### Volume per atom and elastic constant C33 for a set of crystals of space group P4/mmm

PBEsol calculations in GPAW gave the volume per atom and elastic constant C33 listed here for 12 crystals of space group P4/mmm.

```
crystal   volume per atom (Å³)  C33 (GPa)
Pb4Te3Se                 32.05        126
Tl2BrF                   30.00         50
HfTiGe2                  18.30        288
Ge2SeS                   20.25        195
AlGaIr2                  13.64        291
Al2Rh                    16.68        335
Al2CuIr                  13.19        217
TaMoC2                   10.58        739
TaAlCo2                  12.54        328
BaNa2IN                  25.80         82
ZrMoN2                   10.77        630
Li6BiAs                  16.41         51
```

Of all entries, Pb4Te3Se has the largest volume per atom, at 32.05 Å³, while TaMoC2 has the smallest, at 10.58 Å³. Where the elastic constant C33 is higher, the volume per atom tends to be smaller. Ge2SeS goes against this: its elastic constant C33 is higher than that of Li6BiAs (195 GPa against 51 GPa), yet its volume per atom is larger (20.25 Å³ against 16.41 Å³). The same holds for Al2Rh relative to Al2CuIr: with 335 GPa against 217 GPa, Al2Rh has the higher elastic constant C33, and its volume per atom is nevertheless larger, at 16.68 Å³ against 13.19 Å³. The 4 crystals that contain aluminium have a mean volume per atom of 14.01 Å³, the others one of 20.52 Å³.